For 7 crystals of three elements I calculated the effective electron mass, band gap and effective hole mass with PBE+D3(BJ), running the calculations in VASP 6.6.1. The table lists the results. All structures come from an earlier relaxation with PBE, and I used them as they were. Unlike the other columns, the mean atomic mass needs no calculation beyond the formula.

```
crystal	structure	electron mass (mₑ)	band gap (eV)	mean atomic mass (u)	hole mass (mₑ)
MgZn4S5	R3m	0.2	2.2	44.61	0.5
LiAgF2	R-3m	1.1	1.9	38.20	1.1
Na3BiSe3	P2_13	0.9	1.8	73.55	1.6
Al2InP3	P3m1	0.4	1.3	43.62	0.3
Al3SbAs2	Pm	0.1	0.9	58.76	0.2
K5Sr2P3	Fmmm	0.2	0.4	46.37	0.6
NaLiSe2	P3m1	0.2	0.3	46.97	1.0
```

The effective hole mass is largest for Na3BiSe3, at 1.6 mₑ, and smallest for Al3SbAs2, at 0.2 mₑ. Crystals with a larger effective hole mass mostly have a larger effective electron mass as well. This does not hold for K5Sr2P3 and Al2InP3: K5Sr2P3 has the larger effective hole mass of the two, 0.6 mₑ against 0.3 mₑ, and still the smaller effective electron mass, 0.2 mₑ against 0.4 mₑ.